### Formation energy and net spin moment per atom calculated for crystals of three elements

A table of 13 crystals of three elements is given below, with the formation energy and net spin moment per atom of each. These quantities were computed with PBE+D3(BJ), and VASP was used for the calculations.

```
crystal    structure  formation energy (eV/atom)  net moment per atom (μB)
Ti2Br3Cl3         R3                     -1.5573                     0.250
Zr3VS8          P2/m                     -1.4286                     0.084
Ti3VS8          P2/m                     -1.2873                     0.072
HfVS4           C2/m                     -1.2553                     0.167
OsI2F2          Cmmm                     -0.9338                     0.383
Nb3VSe8         P3m1                     -0.8125                     0.092
V2TeS3          Imm2                     -0.8052                     0.098
NbVSe4         P-6m2                     -0.7615                     0.173
Zn3Cu5O8        P4mm                     -0.6160                     0.047
Cd3Cu5O8        Imm2                     -0.5453                     0.065
CoRuBr6        P-31m                     -0.5153                     0.125
Fe4Te3S         Amm2                     -0.1486                     0.907
VBiTe4        Pmn2_1                     -0.1394                     0.166
```

In this table, net spin moment per atom and formation energy are not related in any clear way.